# Overview of crystals of space group Cmmm with calculated density and mean nearest-neighbour distance

We calculate the density and mean nearest-neighbour distance of 11 crystals of space group Cmmm with r2SCAN, using the unnamed code, and collect the values in the table below.

| crystal | density (g/cm³) | mean nearest-neighbour distance (Å) |
|---|---|---|
| NbW7 | 17.8 | 2.738 |
| IrW | 20.7 | 2.662 |
| Al3Pd5 | 8.9 | 2.570 |
| AlGaCu10Hg4 | 11.2 | 2.565 |
| Al6CoIr5 | 12.4 | 2.546 |
| FeNi3Si8 | 4.9 | 2.292 |
| Ti2SnPb3O9 | 8.6 | 2.096 |
| NaNb2O5 | 4.9 | 2.076 |
| ScNbO4 | 4.7 | 1.996 |
| LuAlB4 | 6.9 | 1.959 |
| Ge3PbO8 | 7.4 | 1.913 |

- ScNbO4 marks the lower end of the density values with 4.7 g/cm³, and IrW the upper end with 20.7 g/cm³.
- A larger mean nearest-neighbour distance tends to go with a higher density in this table.
- The tendency does not hold between FeNi3Si8 and Ge3PbO8: the mean nearest-neighbour distance is 2.292 Å for FeNi3Si8 and 1.913 Å for Ge3PbO8, but the density is 4.9 g/cm³ for FeNi3Si8 and 7.4 g/cm³ for Ge3PbO8, so FeNi3Si8 has the lower density.
- Averaged over the 4 crystals that contain oxygen, the density is 6.4 g/cm³, compared with 11.8 g/cm³ for the rest.